Listed below are 9 films that contain zinc together with their ionisation energy, minimum direct gap and surface energy. Each value comes from a calculation with PBEsol in GPAW.

```
crystal,crystal structure,film,ionisation energy (eV),minimum direct gap (eV),surface energy (J/m²)
ZnS(110),zinc blende,17.0 Å,6.040,2.3,0.536
ZnCdNCl(11-20),R3m,3.5 Å,5.710,2.2,0.383
Zn2NCl(010),Pna2_1,3.6 Å,5.752,2.1,0.806
Mg2ZnHg2Te5(010),Cm,4.5 Å,5.452,2.0,0.236
Zn2PI(11-20),P3m1,8.1 Å,5.402,1.9,0.324
MgZn2CdO4(11-20),P3m1,8.3 Å,5.855,1.3,0.968
ZnSiP2(11-20),R3m,7.6 Å,5.333,0.8,0.691
ZnSnSb2(11-20),R3m,4.4 Å,4.812,0.8,0.444
CaZnCdSb2(11-20),P3m1,6.8 Å,4.089,0.5,0.557
```

At the upper end of the ionisation energy values is ZnS(110), with 6.040 eV. At the lower end is CaZnCdSb2(11-20), with 4.089 eV. The ionisation energy and the minimum direct gap mostly move in the same direction. A crystal with a higher ionisation energy usually also has a larger minimum direct gap. Comparing MgZn2CdO4(11-20) with ZnCdNCl(11-20) shows an exception. The ionisation energy of MgZn2CdO4(11-20) is higher (5.855 eV against 5.710 eV), while its minimum direct gap is smaller (1.3 eV against 2.2 eV). Zn2PI(11-20) and ZnSiP2(11-20) have nearly the same ionisation energy (5.402 eV and 5.333 eV), yet their values of minimum direct gap differ clearly: 1.9 eV and 0.8 eV.